## Maximum atomic spin moments of crystals that contain platinum

The table lists the maximum atomic spin moments of 9 crystals that contain platinum, calculated with TPSS in VASP. Before these calculations, the crystal structures had been relaxed with PBEsol. Mean atomic masses come from the formulas, not from the calculations.

| crystal | structure | mean atomic mass (u) | max. spin moment of an atom (μB) |
|---|---|---|---|
| Fe5Ni4AgPt2 | Pmm2 | 84 | 2.843 |
| Co3Ni3CuPt | P-4m2 | 76 | 1.800 |
| Ni3Pt | Cu3Au type | 93 | 0.701 |
| VPtTe4 | P2/m | 126 | 1.655 |
| Fe7Ni3Pt4 | Pm | 96 | 2.809 |
| FeNiPt2 | Pmm2 | 126 | 3.010 |
| Mn2GaPt | Pmmm | 94 | 3.170 |
| Fe2Ni9Pt | Cmmm | 70 | 2.874 |
| Co2PtMo | I4/mmm | 102 | 1.267 |

The largest maximum atomic spin moment belongs to Mn2GaPt at 3.170 μB, the smallest maximum atomic spin moment to Ni3Pt at 0.701 μB. The maximum atomic spin moment says little about the mean atomic mass in this set of crystals. The 4 crystals that contain iron have a mean maximum atomic spin moment of 2.884 μB, the others one of 1.719 μB.